Computed values of volume per atom and lattice parameter b, crystals of space group P2/m that contain nitrogen

For 7 crystals of space group P2/m that contain nitrogen, we calculated the volume per atom and lattice parameter b with vdW-DF-cx, using SIESTA. The results are collected in the following table. No calculation is involved in the mean atomic mass. It is fixed by the formula.

```
crystal,volume per atom (Å³),mean atomic mass (u),b (Å)
Hf5TaN6,11.380,96.45,3.1786
Hf5NbN6,11.414,89.12,3.1822
ZrHf5N6,11.609,88.98,3.2001
Hf5TiN6,11.242,85.36,3.1702
Zr3Hf2Ti3N8,10.955,55.39,3.1429
Ti2TaNbN4,10.051,53.20,3.0384
YSc2AlN4,11.531,32.73,3.1947
```

If you rank the crystals by lattice parameter b and then by volume per atom, you get the same list both times.